Elastic constant C11, longitudinal speed of sound and Young's modulus of crystals that contain gold

The table below lists the elastic constant C11, longitudinal speed of sound and Young's modulus of 19 crystals that contain gold. All values were calculated with PET-MAD-S 1.6 in UPET 0.3.1.

| crystal | C11 (GPa) | longitudinal speed of sound (km/s) | Young's modulus (GPa) |
|---|---|---|---|
| MgAuF3 (cubic perovskite) | 166.09 | 4.479 | 102.33 |
| AuPt (R-3m) | 267.54 | 3.394 | 99.34 |
| CuAuGe2 (P-3m1) | 133.96 | 3.858 | 85.44 |
| Ca2AuP (Heusler) | 120.54 | 4.078 | 77.15 |
| Ba2AuPtAs2 (P-6m2) | 114.86 | 3.408 | 76.40 |
| InCu2Au (P-3m1) | 111.61 | 3.485 | 68.98 |
| CuAu2Sn3 (P6_3/mmc) | 107.89 | 3.280 | 65.69 |
| CdAg2Au (P-3m1) | 119.51 | 3.177 | 64.05 |
| AgAuSn2 (P-3m1) | 88.60 | 3.096 | 57.80 |
| Ba2AuP (Heusler) | 87.81 | 3.247 | 56.86 |
| Au4IN (I-4m2) | 107.72 | 3.002 | 53.32 |
| InAu5 (R32) | 130.30 | 2.797 | 52.84 |
| AgAuPd2Sn (P3m1) | 136.56 | 3.455 | 52.42 |
| AuPdSnSb (P3m1) | 87.18 | 3.070 | 45.13 |
| In2Au (antifluorite) | 79.59 | 2.893 | 42.14 |
| CdAu4 (R-3m) | 121.46 | 2.792 | 41.08 |
| CdAuSn2 (P-3m1) | 81.62 | 2.884 | 39.47 |
| Li3AuBr4 (I4/mmm) | 71.03 | 3.188 | 35.90 |
| Li3AuI4 (I4/mmm) | 57.38 | 2.782 | 31.69 |

At the top end, the longitudinal speed of sound of MgAuF3 was 4.479 km/s. At the bottom end was Li3AuI4, with a longitudinal speed of sound of 2.782 km/s. Crystals with a higher Young's modulus tended to have a higher longitudinal speed of sound as well. An exception to this was InAu5: its Young's modulus (52.84 GPa) was higher than that of Li3AuBr4 (35.90 GPa), but its longitudinal speed of sound (2.797 km/s) was lower than that of Li3AuBr4 (3.188 km/s).